**Computed maximum atomic spin moment, gap between filled and empty levels, distance to the site's neighbours and change in volume per atom in selenium-doped crystals that contain oxygen**

The table lists the maximum atomic spin moment, gap between filled and empty levels, distance to the site's neighbours and change in volume per atom of 9 selenium-doped crystals that contain oxygen, calculated with r2SCAN in the unnamed plane-wave code.

```json
[
  {"crystal": "ZnAl2O4", "crystal structure": "spinel", "defect": "Se-doped, cell of 56 atoms", "max. spin moment of an atom (μB)": 0.378, "gap between filled and empty levels (eV)": 0.000, "mean distance to neighbours (Å)": 2.164, "change in volume (%)": 2.1},
  {"crystal": "LiTaO3", "crystal structure": "R3c", "defect": "Se-doped, cell of 40 atoms", "max. spin moment of an atom (μB)": 0.407, "gap between filled and empty levels (eV)": 0.000, "mean distance to neighbours (Å)": 2.524, "change in volume (%)": 3.3},
  {"crystal": "AlCuO2", "crystal structure": "P6_3/mmc", "defect": "Se-doped, cell of 32 atoms", "max. spin moment of an atom (μB)": 0.352, "gap between filled and empty levels (eV)": 0.289, "mean distance to neighbours (Å)": 2.115, "change in volume (%)": 5.3},
  {"crystal": "Ac2BrClO2", "crystal structure": "P4mm", "defect": "Se-doped, cell of 24 atoms", "max. spin moment of an atom (μB)": 0.637, "gap between filled and empty levels (eV)": 0.576, "mean distance to neighbours (Å)": 3.665, "change in volume (%)": 1.4},
  {"crystal": "K2BrClO6", "crystal structure": "R3m", "defect": "Se-doped, cell of 40 atoms", "max. spin moment of an atom (μB)": 0.173, "gap between filled and empty levels (eV)": 0.682, "mean distance to neighbours (Å)": 1.663, "change in volume (%)": 0.3},
  {"crystal": "Ba2LaRuO6", "crystal structure": "R-3", "defect": "Se-doped, cell of 30 atoms", "max. spin moment of an atom (μB)": 1.802, "gap between filled and empty levels (eV)": 0.736, "mean distance to neighbours (Å)": 2.472, "change in volume (%)": 5.5},
  {"crystal": "LiH3C3N3ClO3", "crystal structure": "R3m", "defect": "Se-doped, cell of 56 atoms", "max. spin moment of an atom (μB)": 0.435, "gap between filled and empty levels (eV)": 0.775, "mean distance to neighbours (Å)": 2.155, "change in volume (%)": 2.2},
  {"crystal": "KClO3", "crystal structure": "P2_1/m", "defect": "Se-doped, cell of 40 atoms", "max. spin moment of an atom (μB)": 0.200, "gap between filled and empty levels (eV)": 1.271, "mean distance to neighbours (Å)": 1.656, "change in volume (%)": 1.1},
  {"crystal": "MgO", "crystal structure": "rock salt", "defect": "Se-doped, cell of 54 atoms", "max. spin moment of an atom (μB)": 0.690, "gap between filled and empty levels (eV)": 1.333, "mean distance to neighbours (Å)": 2.291, "change in volume (%)": 2.7}
]
```

The maximum atomic spin moment ranges from 0.173 μB for Se-doped K2BrClO6 to 1.802 μB for Se-doped Ba2LaRuO6. The maximum atomic spin moment generally follows the distance to the site's neighbours. A larger distance to the site's neighbours usually comes with a larger maximum atomic spin moment, though not in every case. Se-doped LiTaO3 and Se-doped MgO go against this tendency. The distance to the site's neighbours of Se-doped LiTaO3 is larger (2.524 Å against 2.291 Å), while its maximum atomic spin moment is smaller: 0.407 μB against 0.690 μB.